**Computed change in volume per atom and distance to the site's neighbours for a set of point defects in crystals that contain arsenic**

Below are 9 point defects in crystals that contain arsenic with their change in volume per atom and distance to the site's neighbours. Every value comes from a SevenNet-0 calculation in SevenNet 0.13.0.

| crystal | crystal structure | defect | change in volume (%) | mean distance to neighbours (Å) |
|---|---|---|---|---|
| Al5GaSb2As4 | Cm | Si-doped, cell of 24 atoms | -0.26 | 2.49 |
| Al2AsP | P-3m1 | Sn-doped, cell of 48 atoms | 1.16 | 2.77 |
| In2AsP | R3m | Se-doped, cell of 28 atoms | 0.40 | 2.74 |
| Al4As3P | Amm2 | Sn-doped, cell of 32 atoms | 1.16 | 2.61 |
| Na2Zn2SbAs | P4mm | 12.5% Li | -0.11 | 2.73 |
| Ga4SbAsP2 | R3m | Se-doped, cell of 32 atoms | -1.20 | 2.53 |
| SrAs2O6 | P-31m | Si-doped, cell of 27 atoms | -2.05 | 1.81 |
| Nb4AsP3 | Pmm2 | Si-doped, cell of 32 atoms | -0.27 | 2.60 |
| Ba3AsN | Pm-3m | 12.5% Te | -0.05 | 3.97 |

The distance to the site's neighbours ranges from 1.81 Å for Si-doped SrAs2O6 to 3.97 Å for Ba3AsN with 12.5% Te. As a rule, though not without exceptions, a larger distance to the site's neighbours goes with a larger change in volume per atom in this table. Compare Ba3AsN with 12.5% Te with Sn-doped Al4As3P: a larger distance to the site's neighbours for Ba3AsN with 12.5% Te (3.97 Å against 2.61 Å) comes with a smaller change in volume per atom (-0.05 % against 1.16 %). Nearly the same distance to the site's neighbours does not mean the same change in volume per atom, as Sn-doped Al4As3P (2.61 Å, 1.16 %) and Si-doped Nb4AsP3 (2.60 Å, -0.27 %) show.